Calculated values of the densities of states near the Fermi level are reported for 13 crystals of space group Imm2. CP2K 2026.2 was used throughout, with PBEsol as the method. The crystal structures had been relaxed beforehand with PBE. The mean atomic mass is included for reference and is derived from the chemical formula rather than from the calculations.

```
crystal   mean atomic mass (u)  DOS within 0.2 eV of the Fermi level (states/eV per atom)
CoNiRu                      73                                                      1.307
InAu2Sb3                   146                                                      0.458
TaWN2                       98                                                      0.366
TiTaS2                      73                                                      0.563
Zn2CrTe3                    94                                                      0.411
Ti3MoN2                     45                                                      0.686
AlNiCu                      50                                                      0.486
HfMoP2                      84                                                      0.198
ZrHf2V                     125                                                      1.361
SrHg2Si2                   109                                                      0.298
Nb2TeC                      81                                                      0.347
InB2Sb3                     84                                                      0.123
AlCuAg                      66                                                      0.233
```

Of all entries, ZrHf2V shows the highest density of states near the Fermi level (1.361 states/eV per atom) and InB2Sb3 the lowest (0.123 states/eV per atom). The mean atomic mass does not vary in any systematic way with the density of states near the Fermi level for these crystals.